Crystals that contain magnesium: band gap and mean nearest-neighbour distance

This table collects calculated values for 9 crystals that contain magnesium. The properties shown are band gap and mean nearest-neighbour distance, and every value comes from LDA calculations in CP2K. Measured band gaps are usually larger than those calculated with LDA.

```
crystal        structure  band gap (eV)  mean nearest-neighbour distance (Å)
CaMg           CsCl type           0.00                                 3.38
LaMg3              Fm-3m           0.00                                 3.21
Mg2Pb       antifluorite           0.00                                 2.94
MgZn5Te6           P-31m           0.00                                 2.83
Mg4SiPb           P4/mmm           0.00                                 2.80
Mg4SiSn           P4/mmm           0.00                                 2.79
MgS            NiAs type           3.13                                 2.59
MgCdPb2P4            I-4           0.19                                 2.54
Mg2SiGeSe6            R3           0.19                                 2.49
```

Among these crystals, the mean nearest-neighbour distance is largest for CaMg, where it reaches 3.38 Å. It is smallest for Mg2SiGeSe6, at 2.49 Å. As a rule, crystals with a larger band gap have a smaller mean nearest-neighbour distance, though the rule does not hold in every case. One exception is given by MgS and Mg2SiGeSe6, with values of band gap of 3.13 eV and 0.19 eV and values of mean nearest-neighbour distance of 2.59 Å and 2.49 Å. Here the crystal with the larger band gap, MgS, has the larger mean nearest-neighbour distance.